## Mean nearest-neighbour distance and minimum direct gap for a set of films with (010) faces that contain nitrogen

Below are the mean nearest-neighbour distance and minimum direct gap of 11 films with (010) faces that contain nitrogen. They come from PBE calculations in VASP.

| crystal | crystal structure | film | mean nearest-neighbour distance (Å) | minimum direct gap (eV) |
|---|---|---|---|---|
| LiNO2(010) | Imm2 | 12.9 Å | 1.484 | 1.894 |
| HfGeN2O(010) | Cc | 12.5 Å | 1.827 | 1.733 |
| GaAl3N4(010) | Cm | 7.9 Å | 1.859 | 2.363 |
| ScAl2GaN4(010) | Cm | 8.1 Å | 1.891 | 2.182 |
| ScAlN2(010) | Cm | 15.2 Å | 1.925 | 2.549 |
| Sc3Al2N5(010) | Immm | 8.9 Å | 2.115 | 0.719 |
| Y2ScInN4(010) | Cm | 6.8 Å | 2.152 | 0.730 |
| YSc4N5(010) | Immm | 4.6 Å | 2.155 | 0.515 |
| Sc2BiN3(010) | Immm | 9.6 Å | 2.193 | 1.716 |
| Sc5InN6(010) | Cmmm | 20.5 Å | 2.227 | 0.350 |
| YSc2In2N5(010) | Imm2 | 9.4 Å | 2.272 | 1.334 |

The mean nearest-neighbour distance largely runs against the minimum direct gap. Crystals with a larger minimum direct gap mostly show a smaller mean nearest-neighbour distance. ScAlN2(010) and LiNO2(010) go against this trend. The minimum direct gap of ScAlN2(010) is larger (2.549 eV against 1.894 eV). Yet its mean nearest-neighbour distance is larger: 1.925 Å against 1.484 Å.

Another exception involves Sc2BiN3(010) and Sc3Al2N5(010). Sc2BiN3(010) has the larger minimum direct gap, with 1.716 eV compared with 0.719 eV for Sc3Al2N5(010). Even so, its mean nearest-neighbour distance of 2.193 Å is larger than the 2.115 Å of Sc3Al2N5(010). For minimum direct gap, ScAlN2(010) stands at the top with 2.549 eV. Sc5InN6(010) stands at the bottom with 0.350 eV.